Crystals that contain arsenic: heat capacity at 300 K and estimated Vickers hardness

For 11 crystals that contain arsenic we compute the heat capacity at 300 K and estimated Vickers hardness with PET-OMAD-S, using UPET 0.3.1, and collect the results in the table below. The column of mean atomic masses follows from the formulas and owes nothing to the calculations.

```
crystal     structure  mean atomic mass (u)  isobaric heat capacity at 300 K (J/(K·mol of atoms))  estimated Vickers hardness (GPa)
AlB2As3         I-4m2                    46                                                 19.54                              9.37
Ga3As2N         I-4m2                    62                                                 22.52                              6.95
Al3AsP2          Imm2                    36                                                 21.24                              6.05
Al4As3P         P-43m                    45                                                 21.85                              5.62
GaAlAs2           R3m                    62                                                 22.84                              5.56
GaAl3As4        P-43m                    56                                                 22.50                              5.55
Ga3SbAs2        I-4m2                    80                                                 23.64                              5.12
Ga2SbAs          P3m1                    84                                                 23.78                              4.47
AlInAs2           R3m                    73                                                 23.12                              4.33
Ga2InSbAs2      I-4m2                    88                                                 23.80                              4.26
In3SbAsP           Cm                    95                                                 23.64                              3.64
```

Among these crystals, Ga2InSbAs2 has the highest heat capacity at 300 K, 23.80 J/(K·mol of atoms), and AlB2As3 the lowest, 19.54 J/(K·mol of atoms). A higher mean atomic mass tends to go with a higher heat capacity at 300 K in this table. Compare In3SbAsP with Ga2SbAs. The mean atomic mass of In3SbAsP is higher (95 u against 84 u), while its heat capacity at 300 K is lower (23.64 J/(K·mol of atoms) against 23.78 J/(K·mol of atoms)).